Each row is one of 14 single layers. The columns give the effective electron mass and ionisation energy. These were calculated in GPAW with LDA.

| crystal | electron mass (mₑ) | ionisation energy (eV) |
|---|---|---|
| HfBr2 | 0.324 | 4.4 |
| TiBr2 | 0.836 | 4.5 |
| Sc2SnTe4 | 0.806 | 5.1 |
| SnBiSbTe4 | 0.097 | 5.2 |
| Sc2Ge2Se5 | 0.167 | 5.9 |
| Ga5In3Se8 | 0.152 | 6.0 |
| BN | 0.924 | 6.1 |
| PbI2 | 0.233 | 6.4 |
| ZrHfBr2N2 | 0.619 | 6.4 |
| PbBr2 | 0.293 | 7.0 |
| ZnCd3Br8 | 0.319 | 7.2 |
| PbCl2 | 0.380 | 7.3 |
| ZnCd3Cl8 | 0.421 | 7.9 |
| ZnCd3F8 | 0.564 | 8.8 |

Knowing the ionisation energy does not help to predict the effective electron mass in this set.